This table covers 8 crystals of three elements. It gives their volume per atom, Debye temperature and bulk modulus, calculated with rigid-ion Morse. The program was LAMMPS. The mean atomic mass is not a calculated result. It follows from the formula.

| crystal | volume per atom (Å³) | elastic Debye temperature (K) | bulk modulus (GPa) | mean atomic mass (u) |
|---|---|---|---|---|
| Ba3MgO4 (Pm-3m) | 18.9 | 304 | 61.5 | 63 |
| BaSrO2 (P-3m1) | 18.9 | 292 | 63.2 | 64 |
| Mg3ZnO4 (P3m1) | 12.0 | 450 | 128.2 | 25 |
| Mg2Zn3O5 (I-4m2) | 11.8 | 407 | 138.6 | 32 |
| Zn2NiO3 (Imm2) | 11.7 | 379 | 148.9 | 40 |
| MnSiO3 (R-3) | 9.8 | 558 | 162.6 | 26 |
| Mg4Zn3O7 (R-3m) | 9.3 | 711 | 177.3 | 29 |
| MgNiO2 (P-3m1) | 9.4 | 722 | 180.3 | 29 |

The Debye temperature and the bulk modulus tend to rise together. A higher Debye temperature usually comes with a higher bulk modulus. Compare Mg3ZnO4 and Zn2NiO3. The Debye temperature of Mg3ZnO4 is higher: 450 K against 379 K. But its bulk modulus is lower: 128.2 GPa against 148.9 GPa. Of all entries, MgNiO2 has the highest Debye temperature: 722 K. At the other end is BaSrO2, with 292 K.